Using VASP 6.6.1 at the LDA level, we calculated the elastic constant C12, elastic constant C33 and elastic constant C44 of 7 crystals that contain carbon. The results are tabulated below.

| crystal | C12 (GPa) | C33 (GPa) | C44 (GPa) |
|---|---|---|---|
| TaMoC2 (P-6m2) | 235 | 856 | 175.7 |
| HfMoCN (P3m1) | 215 | 810 | 160.2 |
| TaNbC2 (P-6m2) | 194 | 781 | 67.1 |
| HfTi2CN2 (P-3m1) | 131 | 509 | 221.0 |
| TaSi2C3 (I-4m2) | 78 | 331 | 82.1 |
| Si2GeC (P-4m2) | 137 | 230 | 94.0 |
| Si2Ge3C (I-4m2) | 47 | 180 | 80.4 |

At 856 GPa, the elastic constant C33 of TaMoC2 is the highest in the set. At the other end, Si2Ge3C has an elastic constant C33 of 180 GPa. Sorting the table by elastic constant C33 shows the elastic constant C12 generally increasing as well, with some exceptions.

HfTi2CN2 and Si2GeC go against this tendency. HfTi2CN2 has the higher elastic constant C33 (509 GPa against 230 GPa), yet its elastic constant C12 is lower (131 GPa against 137 GPa). The 3 crystals that contain silicon have a mean elastic constant C33 of 247 GPa, compared with 739 GPa for the rest.